This log entry collects the band gap, effective electron mass and formation energy of 7 crystals of space group Cc that contain oxygen, calculated at the PBE level in GPAW. Unlike the other columns, the mean atomic mass was not obtained from the calculations. It follows from the formula.

| crystal | band gap (eV) | electron mass (mₑ) | mean atomic mass (u) | formation energy (eV/atom) |
|---|---|---|---|---|
| Ge2CSO | 1.5 | 0.4 | 41 | −0.153 |
| AlInO3 | 2.3 | 0.4 | 38 | −2.151 |
| SiSnN2O | 2.2 | 0.4 | 38 | −0.849 |
| AlP3O9 | 5.7 | 0.5 | 20 | −2.246 |
| SiO2 | 5.5 | 0.6 | 20 | −2.692 |
| InP3O9 | 4.4 | 0.6 | 27 | −1.989 |
| ZrSiN2O | 3.3 | 2.3 | 33 | −1.755 |

Sorting by mean atomic mass roughly reverses the order by band gap, with a higher mean atomic mass usually meaning a smaller band gap. Range of band gap: from 1.5 eV for Ge2CSO up to 5.7 eV for AlP3O9. Not all of these crystals are known to be makeable, and calculations like these cannot tell. Some are paper crystals only.